Crystals that contain cobalt: calculated degree of spin polarisation near the Fermi level, maximum atomic spin moment and density of states near the Fermi level

Calculated values of the degree of spin polarisation near the Fermi level, maximum atomic spin moment and density of states near the Fermi level are presented for 10 crystals that contain cobalt. The calculations were carried out with VASP at the MS2 level. All structures had been optimised with r2SCAN before the present calculations. The mean atomic mass listed in the table is obtained from the composition alone and not from the calculations.

| crystal | degree of spin polarisation (%) | max. spin moment of an atom (μB) | mean atomic mass (u) | DOS within 0.2 eV of the Fermi level (states/eV per atom) |
|---|---|---|---|---|
| Ba2CoMoO6 (Fm-3m) | 99.9 | 2.677 | 52.6 | 0.5 |
| Ti2FeCoSb2 (R3m) | 96.4 | 1.438 | 75.7 | 0.4 |
| Co4NiGe (P-6m2) | 49.3 | 1.844 | 61.2 | 0.8 |
| CoPdGe (P4/nmm) | 48.3 | 1.023 | 79.3 | 0.3 |
| CoCu4 (R-3m) | 25.4 | 1.850 | 62.6 | 0.4 |
| BaCo2As2 (I4/mmm) | 24.4 | 0.549 | 81.0 | 0.6 |
| SrCo2As2 (I4/mmm) | 21.6 | 0.653 | 71.1 | 0.5 |
| CoAu3Sn4 (P2/m) | 11.1 | 0.846 | 140.6 | 0.4 |
| CoSi (Pmmn) | 9.0 | 0.670 | 43.5 | 0.3 |
| TiCoGe (P-62m) | 5.8 | 0.918 | 59.8 | 0.5 |

On the whole, the data show a positive tendency, with a larger maximum atomic spin moment mostly found alongside a higher degree of spin polarisation near the Fermi level. BaCo2As2 and TiCoGe run counter to this tendency. The degree of spin polarisation near the Fermi level of BaCo2As2 (24.4 %) exceeds that of TiCoGe (5.8 %), whereas the maximum atomic spin moment of BaCo2As2 (0.549 μB) is smaller than that of TiCoGe (0.918 μB). A further exception is found for Ti2FeCoSb2 and CoCu4: Ti2FeCoSb2 has the higher degree of spin polarisation near the Fermi level of the two (96.4 % against 25.4 %), yet its maximum atomic spin moment (1.438 μB) is smaller than that of CoCu4 (1.850 μB).